# Crystals that contain tin: density and mean nearest-neighbour distance

Calculations with GFN1-xTB in tblite 0.8.0 provide the density and mean nearest-neighbour distance of the 15 crystals that contain tin gathered in the table below. Unlike the other columns, the mean atomic mass requires no calculation of this kind, since it is fixed by the formula alone.

| crystal | structure | density (g/cm³) | mean nearest-neighbour distance (Å) | mean atomic mass (u) |
|---|---|---|---|---|
| Ge4Sn3Pb | Amm2 | 6.1 | 2.66 | 106.7 |
| Si3Sn5 | P3m1 | 4.8 | 2.63 | 84.7 |
| Ge3Sn2 | R-3m | 5.5 | 2.55 | 91.1 |
| Ge5Sn3 | Pmm2 | 5.5 | 2.55 | 89.9 |
| Si3Sn | I-42d | 4.8 | 2.54 | 50.7 |
| Si2Ge5Sn5 | Cm | 5.2 | 2.51 | 84.4 |
| Ge5Sn | Cm | 5.2 | 2.50 | 80.3 |
| Ge3Sn | P-3m1 | 5.3 | 2.50 | 84.1 |
| Ge9Sn | Cm | 5.1 | 2.50 | 77.2 |
| SiGe6Sn | Cm | 4.9 | 2.49 | 72.8 |
| SiGeSn | P-3m1 | 4.7 | 2.48 | 73.1 |
| Si5Ge2Sn3 | Cm | 4.2 | 2.47 | 64.2 |
| Si3Sn | C2 | 4.1 | 2.43 | 50.7 |
| Si2Ge4Sn3C | Imm2 | 5.3 | 2.29 | 71.5 |
| Si6Ge2SnC5 | R3m | 3.9 | 2.04 | 35.2 |

The largest mean nearest-neighbour distance in the table belongs to Ge4Sn3Pb and the smallest to Si6Ge2SnC5, the two values being 2.66 Å and 2.04 Å. Comparing the mean atomic mass with the mean nearest-neighbour distance, one finds that the two mostly rise together, a higher mean atomic mass going with a larger mean nearest-neighbour distance in most of the table. The tendency does not hold everywhere. Compared with Si3Sn (I-42d), SiGeSn has the higher mean atomic mass (73.1 u against 50.7 u) but a mean nearest-neighbour distance that is smaller, 2.48 Å against 2.54 Å.